Calculated band gap and lattice parameter a of crystals of space group P-42m that contain antimony

For 10 crystals of space group P-42m that contain antimony we compute the band gap and lattice parameter a with LDA in CP2K 2026.2. The table gives the values. The mean atomic mass does not come from the calculations. It follows from the formula. Calculations of this kind leave open whether each crystal can actually be made, and some of the crystals exist only on paper.

\begin{tabular}{lrrr}
\hline
crystal & band gap (eV) & mean atomic mass (u) & a (Å) \\
\hline
Ga2In2Sb3P & 0.0 & 95.7 & 6.0883 \\
In4SbAs2P & 0.0 & 95.2 & 6.1081 \\
Zn5CdSb4 & 0.0 & 92.6 & 6.3415 \\
Al4Bi2SbAs & 0.6 & 90.3 & 6.0596 \\
In4SbAsP2 & 0.0 & 89.7 & 6.0420 \\
Ga4SbAsP2 & 0.2 & 67.2 & 5.6168 \\
Ga2InSbN4 & 0.0 & 54.0 & 4.7440 \\
Al4SbAs2P & 0.6 & 51.3 & 5.6985 \\
Al4SbAsP2 & 0.5 & 45.8 & 5.6438 \\
B4SbAs2P & 0.9 & 43.2 & 4.7927 \\
\hline
\end{tabular}

Crystals with a larger lattice parameter a mostly have a higher mean atomic mass as well. Zn5CdSb4 departs from this tendency. Its lattice parameter a is larger than that of Ga2In2Sb3P (6.3415 Å against 6.0883 Å), but its mean atomic mass is lower (92.6 u against 95.7 u).